The table below holds the density and maximum zone-centre phonon frequency without LO shift of 11 crystals that contain gold, obtained from PBEsol calculations performed in the unnamed plane-wave code.

```
crystal	density (g/cm³)	max. phonon at Γ, no LO shift (cm⁻¹)
InAuSn (I4/mmm)	10.530	159.03
AuPd2Sn (Heusler)	13.326	161.62
InAg2Au (P-3m1)	12.024	168.51
Y5AuTe4 (I4/m)	6.926	177.97
AgAuPd2Sn (P3m1)	11.490	200.91
Ni2AuPdSn2 (P4/nmm)	11.142	227.43
CuAuSn2 (P-6m2)	10.155	229.43
LiInAuSn (F-43m)	9.094	230.12
GaAuSe2 (I-42d)	7.297	232.71
Nb8Au (I4/mmm)	9.932	235.39
LiAuF6 (R-3)	5.211	615.47
```

A higher maximum zone-centre phonon frequency without LO shift mostly goes with a lower density. Compared with Y5AuTe4, CuAuSn2 has a higher maximum zone-centre phonon frequency without LO shift, 229.43 cm⁻¹ against 177.97 cm⁻¹, and nevertheless a higher density, 10.155 g/cm³ against 6.926 g/cm³. A further exception is InAg2Au: its maximum zone-centre phonon frequency without LO shift is higher than that of InAuSn (168.51 cm⁻¹ against 159.03 cm⁻¹), yet its density is higher (12.024 g/cm³ against 10.530 g/cm³).